Calculated band gaps for a set of crystals that contain oxygen

Tabulated are calculated band gaps (HSE06, VASP) for 16 crystals that contain oxygen. All crystal structures had been relaxed with r2SCAN prior to these calculations. The mean atomic mass is not a calculated result but follows from the formula.

| crystal | mean atomic mass (u) | band gap (eV) |
|---|---|---|
| CdO (R3m) | 64.20 | 1.059 |
| CaMnO3 (Pnma) | 28.60 | 1.716 |
| TaVO5 (Pm) | 44.56 | 2.159 |
| W3MoO12 (Cm) | 52.47 | 2.236 |
| TaPb2BiO6 (Amm2) | 90.03 | 2.538 |
| Si2GePbO8 (P3m1) | 38.67 | 2.548 |
| AlCoBi2O6 (R3) | 59.99 | 3.010 |
| ZrTiSn2O6 (R3m) | 47.25 | 3.106 |
| BaTe2O6 (Cmcm) | 54.28 | 3.207 |
| Sr3ZnO4 (Cmmm) | 49.03 | 3.462 |
| CaHgO2 (R-3m) | 68.17 | 3.799 |
| La2MgO4 (I4/mmm) | 52.30 | 3.845 |
| BaO2 (Pa-3) | 56.44 | 4.413 |
| SrCaO2 (P4/mmm) | 39.92 | 4.925 |
| ZrHfGe2O8 (P422) | 45.25 | 5.461 |
| LiGaSiO4 (C2/m) | 24.11 | 5.532 |

No clear trend links the band gap to the mean atomic mass for these crystals. For TaPb2BiO6 and Si2GePbO8, the band gaps are close (2.538 eV, 2.548 eV), the mean atomic masses distinctly apart (90.03 u, 38.67 u). LiGaSiO4 has the largest band gap (5.532 eV), CdO the smallest (1.059 eV).